# Calculated elastic constant C44 and mean nearest-neighbour distance for crystals that contain platinum

Here are elastic constant C44 and mean nearest-neighbour distance for 9 crystals that contain platinum. Every value was calculated with PET-OMat-S, using UPET 0.3.1.

| crystal | C44 (GPa) | mean nearest-neighbour distance (Å) |
|---|---|---|
| Zn2AlPt3 (P4/mmm) | 66.84 | 2.6612 |
| Ti2VPt (Heusler) | 48.98 | 2.7017 |
| Pt7Sb (Fm-3m) | 43.86 | 2.8425 |
| PtSn2 (fluorite) | 1.17 | 2.8350 |
| AlPt (CsCl type) | 72.56 | 2.6765 |
| LaPd3Pt2 (P6/mmm) | 53.81 | 2.7864 |
| Mn3PtRu2Sb3 (P3m1) | 2.83 | 2.6192 |
| V3Pd3Pt2Ge2 (P3m1) | 41.54 | 2.5147 |
| Ta2PtO6 (P4_2/mnm) | 52.15 | 2.0258 |

Of all entries, AlPt shows the highest elastic constant C44, 72.56 GPa, and PtSn2 the lowest, 1.17 GPa. Mean nearest-neighbour distance and elastic constant C44 show no clear relation here. Pt7Sb and PtSn2 have nearly the same mean nearest-neighbour distance (2.8425 Å and 2.8350 Å), yet their elastic constant C44 differs clearly, 43.86 GPa against 1.17 GPa.